# Films that contain selenium: ionisation energy, band gap and electron affinity

Table lists 18 films that contain selenium with ionisation energy, band gap and electron affinity, calculated with HSE06 in VASP. Relaxation was done separately, with r2SCAN.

| crystal | crystal structure | film | ionisation energy (eV) | band gap (eV) | electron affinity (eV) |
|---|---|---|---|---|---|
| PbSe2(100) | I4/mcm | 6.4 Å | 5.221 | 0.4 | 4.840 |
| Cu2SiSe3(010) | Cc | 11.6 Å | 5.860 | 1.1 | 4.722 |
| In2CuAsSe2(100) | I-4m2 | 8.4 Å | 5.188 | 0.8 | 4.376 |
| In4CdP4Se(11-20) | R3m | 6.3 Å | 5.672 | 1.4 | 4.290 |
| Pb3TeSe2(010) | C2/c | 19.8 Å | 4.961 | 0.8 | 4.135 |
| Ge2TeSe(010) | Cm | 10.1 Å | 5.169 | 1.2 | 4.004 |
| ZnHgTeSe(11-20) | P3m1 | 8.5 Å | 5.732 | 1.9 | 3.815 |
| SnPbTeSe(100) | P4/nmm | 6.6 Å | 4.496 | 0.7 | 3.804 |
| SnSe(001) | rock salt | 15.0 Å | 4.115 | 0.4 | 3.746 |
| Cd4Te2SeS(11-20) | R3m | 6.6 Å | 5.998 | 2.3 | 3.692 |
| Pb3Se2S(001) | Immm | 12.8 Å | 5.034 | 1.5 | 3.545 |
| SnPb2Se3(100) | I4/mmm | 8.6 Å | 4.901 | 1.4 | 3.539 |
| CdSe(10-10) | wurtzite | 3.8 Å | 6.155 | 2.6 | 3.534 |
| Be4CdSe2S3(11-20) | R3m | 5.4 Å | 6.809 | 3.4 | 3.409 |
| PbSe(001) | rock salt | 12.5 Å | 4.843 | 1.6 | 3.277 |
| ZnCd4Te4Se(11-20) | R3m | 4.5 Å | 5.969 | 2.8 | 3.190 |
| CdPbTeSe(11-20) | R3m | 4.3 Å | 5.556 | 2.4 | 3.161 |
| MnSeO3(100) | Pnma | 6.0 Å | 6.933 | 3.8 | 3.105 |

In most rows a larger band gap goes with a higher ionisation energy. PbSe(001) vs PbSe2(100): the band gap of PbSe(001) is larger (1.6 eV vs 0.4 eV), its ionisation energy lower (4.843 eV vs 5.221 eV). Contrary to the trend. Pb3Se2S(001) against Cu2SiSe3(010) is a further case. The band gap of Pb3Se2S(001) is larger (1.5 eV against 1.1 eV), while its ionisation energy, at 5.034 eV, is lower than the 5.860 eV found for Cu2SiSe3(010). Crystals that contain tin: 3, mean ionisation energy 4.504 eV. All others: mean 5.673 eV.